## Computed transverse speed of sound, band gap and elastic constant C44 across crystals with the half-Heusler structure

For 6 crystals with the half-Heusler structure, the table gives transverse speed of sound, band gap and elastic constant C44. The values come from vdW-DF-C09 calculations that I run in SIESTA. I include the mean atomic mass for comparison, but it comes straight from the formula, not from the calculations.

| crystal | mean atomic mass (u) | transverse speed of sound (km/s) | band gap (eV) | C44 (GPa) |
|---|---|---|---|---|
| HfNF | 70.5 | 2.251 | 3.844 | 14.76 |
| ZrNF | 41.4 | 3.459 | 3.127 | 37.37 |
| LiGaGe | 49.8 | 2.888 | 0.000 | 45.80 |
| LiZnP | 34.4 | 3.908 | 1.280 | 60.27 |
| HfPtSi | 133.9 | 2.439 | 1.323 | 87.31 |
| LiZnN | 28.8 | 4.858 | 0.602 | 101.08 |

HfNF has the lowest transverse speed of sound, 2.251 km/s, and LiZnN the highest, 4.858 km/s. I see a tendency for the transverse speed of sound to be lower in crystals whose mean atomic mass is higher. Against this tendency, HfPtSi has a higher mean atomic mass than HfNF (133.9 u against 70.5 u) and yet a higher transverse speed of sound (2.439 km/s against 2.251 km/s). Averaged over the crystals that contain lithium, 3 in all, the transverse speed of sound is 3.885 km/s. For the rest it is 2.716 km/s.